Films with (001) faces: density of states near the Fermi level and work function

For 16 films with (001) faces, the density of states near the Fermi level and work function were calculated with PBEsol, using SIESTA 5.4.2. The results are given in the following table.

```
crystal          crystal structure                     film  DOS within 0.2 eV of the Fermi level (states/eV per atom)  work function (eV)
Ni5As2P8(001)                    –  14 Å, As at the surface                                                        0.2               4.820
Ag(001)                          –  10 Å, Ag at the surface                                                        0.2               4.140
TaC(001)                 rock salt                   13.3 Å                                                        0.3               3.585
NiSi(001)                    P2_13                    8.9 Å                                                        0.3               4.712
PdSi(001)                        –  12 Å, Si at the surface                                                        0.4               4.560
TiN(001)                 rock salt                   16.8 Å                                                        0.4               2.825
NiCu6(001)                    C2/m                   15.0 Å                                                        0.4               4.427
Al4GaCo(001)                     –  13 Å, Ga at the surface                                                        0.5               4.006
Al3Ni2Rh(001)                 C2/m                   18.7 Å                                                        0.5               4.732
Mn2AlInGe2(001)                  –  12 Å, In at the surface                                                        0.5               4.479
Al5Co(001)                       –  13 Å, Al at the surface                                                        0.5               3.957
HfTiSi4(001)                     –   8 Å, Hf at the surface                                                        0.5               3.364
Al4InCo(001)                     –  13 Å, In at the surface                                                        0.6               3.799
TiSi2(001)                    Cmcm                    3.6 Å                                                        0.7               4.150
ZrPt(001)                     Cmcm                   10.7 Å                                                        0.8               3.715
AlNiRu(001)                   Cmcm                    5.7 Å                                                        1.1               4.494
```

Among these crystals the work function is largest for Ni5As2P8(001) (4.820 eV) and smallest for TiN(001) (2.825 eV). The values of the density of states near the Fermi level and of the work function appear unrelated in this table. For the 3 entries that contain titanium, the mean work function comes to 3.446 eV. The rest of the table averages 4.264 eV.